Using r2SCAN+rVV10 calculations run in VASP, the density of states near the Fermi level and work function were determined for 10 films that contain sulfur. The results are shown below. Before these calculations, the structures were relaxed with a different method, PBEsol.

<table>
<tr><th>crystal</th><th>crystal structure</th><th>film</th><th>DOS within 0.2 eV of the Fermi level (states/eV per atom)</th><th>work function (eV)</th></tr>
<tr><td>ReMoTe2S2(110)</td><td>Imm2</td><td>15.0 Å</td><td>0.288</td><td>4.82</td></tr>
<tr><td>Ni3S2(0001)</td><td>R32</td><td>9.3 Å</td><td>0.790</td><td>5.38</td></tr>
<tr><td>CuS2(001)</td><td>Pa-3</td><td>5.7 Å</td><td>0.809</td><td>5.47</td></tr>
<tr><td>NbPS(001)</td><td>Immm</td><td>11.9 Å</td><td>0.297</td><td>5.17</td></tr>
<tr><td>Cr5S4O6(001)</td><td>–</td><td>7 Å, S at the surface</td><td>0.285</td><td>5.78</td></tr>
<tr><td>TlNi2SeS(101)</td><td>–</td><td>7 Å, Se at the surface</td><td>0.921</td><td>4.52</td></tr>
<tr><td>Cr3Te2S(10-10)</td><td>–</td><td>10 Å, S at the surface</td><td>0.333</td><td>4.65</td></tr>
<tr><td>V4GaS8(001)</td><td>F-43m</td><td>14.3 Å</td><td>0.565</td><td>5.31</td></tr>
<tr><td>TaSnS2(11-20)</td><td>P6_3/mmc</td><td>6.6 Å</td><td>0.258</td><td>4.26</td></tr>
<tr><td>Ru2SO3(100)</td><td>–</td><td>9 Å, S at the surface</td><td>0.586</td><td>5.65</td></tr>
</table>

The work function and the density of states near the Fermi level do not appear to be related in any consistent way for these crystals. The two ends of the range in density of states near the Fermi level are marked by TlNi2SeS(101), with 0.921 states/eV per atom, and by TaSnS2(11-20), with 0.258 states/eV per atom.